### Band gap and density of crystals that contain sulfur

For 12 crystals that contain sulfur we calculated the band gap and density with PBE+D3(BJ)+U in VASP, and the table collects those values.

| crystal | band gap (eV) | density (g/cm³) |
|---|---|---|
| Cd4Se3S (P-43m) | 0.67 | 5.4 |
| MgZn3Cd2Se3S3 (P31m) | 1.13 | 4.7 |
| ZnHgS2 (R3m) | 0.53 | 6.2 |
| MgZn2CdS4 (P3m1) | 1.90 | 3.9 |
| Mg2Zn3CdSe3S3 (P31m) | 1.53 | 4.2 |
| RbCd2AsS (I-4m2) | 0.00 | 4.4 |
| RbMg2AsS (I-4m2) | 0.92 | 2.7 |
| Mg4Se3S (P-43m) | 2.80 | 3.1 |
| MgZnSeS (P3m1) | 1.90 | 3.8 |
| ZnCdSeS (P3m1) | 0.73 | 5.1 |
| Hg4Se3S (P-43m) | 0.00 | 7.8 |
| Zn4Se3S (P-43m) | 1.83 | 5.1 |

Now compare band gap with density: crystals with a larger band gap mostly have a lower density. Not every crystal fits, though. MgZn2CdS4 has a band gap of 1.90 eV against 0.92 eV for RbMg2AsS, but its density, at 3.9 g/cm³, is higher than the 2.7 g/cm³ of RbMg2AsS. The 6 crystals that contain magnesium have a mean band gap of 1.70 eV, and the rest have one of 0.63 eV.